The table lists the electronic permittivity and lattice parameter a of 15 crystals of space group I4_1/a, calculated with PBEsol in the unnamed plane-wave code.

```
crystal  electronic relative permittivity  a (Å)
BaWO4                                3.55   5.61
LaNbO4                               4.77   5.37
NbBiO4                               6.47   5.31
Li4PH                                6.70   5.27
ThGeO4                               4.50   5.14
LuSbO4                               4.82   5.14
LuNbO4                               5.04   5.11
YVO4                                 5.07   5.01
ScNbO4                               5.72   4.98
MgMoO4                               4.61   4.93
HfTiO4                               5.84   4.93
ZrGeO4                               4.97   4.87
HfGeO4                               4.76   4.85
ScVO4                                6.14   4.84
Li4HN                                5.32   4.81
```

No clear link between lattice parameter a and electronic permittivity appears in these data. Li4PH has the highest electronic permittivity, 6.70, and BaWO4 the lowest, 3.55. The lattice parameter a hardly differs between HfGeO4 (4.85 Å) and ScVO4 (4.84 Å), while the electronic permittivity does (4.76 against 6.14).